The 19 films that contain antimony in the table come with their net spin moment per atom and work function. These are PBEsol results from GPAW 26.7.0.

| crystal | crystal structure | film | net moment per atom (μB) | work function (eV) |
|---|---|---|---|---|
| CrPtSb2(10-10) | P-3m1 | 3.6 Å | 1.03 | 4.83 |
| MnSiSb2(11-20) | P3m1 | 6.0 Å | 0.91 | 4.79 |
| CrPdSb2(10-10) | P-3m1 | 14.1 Å | 0.75 | 4.76 |
| Cr3NiSb4(10-10) | P-3m1 | 10.3 Å | 1.12 | 4.75 |
| MnPtSb(110) | half-Heusler | 6.5 Å | 1.34 | 4.61 |
| Co2Sb(100) | P4/nmm | 9.3 Å | 0.68 | 4.61 |
| CrSb2(010) | Pnnm | 13.5 Å | 0.93 | 4.60 |
| CrFeSb2(10-10) | P-3m1 | 10.2 Å | 0.99 | 4.59 |
| MnNi2Sb(110) | Heusler | 6.3 Å | 1.06 | 4.57 |
| Cr2SbAs(100) | Pmn2_1 | 5.5 Å | 1.47 | 4.52 |
| VSb2(101) | I4/mcm | 6.3 Å | 0.26 | 4.39 |
| MnSb(11-20) | NiAs type | 8.0 Å | 1.59 | 4.37 |
| TiCrSb2(11-20) | P-3m1 | 6.1 Å | 0.76 | 4.33 |
| InCo2Sb(100) | P2_1 | 14.8 Å | 0.21 | 4.23 |
| CaMn2Sb2(11-20) | P-3m1 | 8.3 Å | 1.41 | 3.94 |
| CeCuSb2(100) | P4/nmm | 4.3 Å | 0.21 | 3.86 |
| ScTiFe2Sb2(110) | – | 8 Å, Sc at the surface | 0.11 | 3.72 |
| NaMnSb(100) | P4/nmm | 10.8 Å | 1.22 | 3.48 |
| CeZnSbO(100) | P4/nmm | 6.1 Å | 0.21 | 3.00 |

The net spin moment per atom ranges from 0.11 μB for ScTiFe2Sb2(110) to 1.59 μB for MnSb(11-20). Knowing the net spin moment per atom tells little about the work function here. Among the entries, 6 contain manganese. Their net spin moment per atom averages 1.26 μB, while the other crystals average 0.67 μB.